Computed work function and mean nearest-neighbour distance of films with (10-10) faces

For 13 films with (10-10) faces, the table reports work function and mean nearest-neighbour distance. All entries come from PBE calculations run in VASP.

```
crystal	crystal structure	film	work function (eV)	mean nearest-neighbour distance (Å)
In3P2N(10-10)	–	10 Å, N at the surface	4.591	2.5930
Al(10-10)	hcp	4.9 Å	4.115	2.7517
TaAl(10-10)	R-3m	5.1 Å	4.149	2.7209
Hf(10-10)	hcp	13.9 Å	3.906	3.0968
NiSb(10-10)	NiAs type	3.4 Å	4.856	2.5593
Ni(10-10)	hcp	8.6 Å	4.947	2.4353
NiRu(10-10)	R-3m	3.8 Å	4.703	2.4745
Co2NiSi6(10-10)	P-3m1	13.1 Å	4.865	2.2957
Lu(10-10)	hcp	12.2 Å	3.465	3.3515
LiZnSb(10-10)	P6_3mc	3.9 Å	4.164	2.5983
Pt3PbSb2(10-10)	–	11 Å, Pb at the surface	3.854	2.7427
LiMg2(10-10)	R32	4.7 Å	3.287	2.9474
Mg5In(10-10)	P-62m	14.4 Å	3.438	3.1334
```

In general, a larger mean nearest-neighbour distance goes with a smaller work function in this table. For Lu(10-10) (mean nearest-neighbour distance 3.3515 Å, work function 3.465 eV) and LiMg2(10-10) (mean nearest-neighbour distance 2.9474 Å, work function 3.287 eV), the tendency fails: the larger mean nearest-neighbour distance belongs to Lu(10-10), yet its work function is larger. Among all entries, Lu(10-10) shows the largest mean nearest-neighbour distance (3.3515 Å) and Co2NiSi6(10-10) the smallest (2.2957 Å).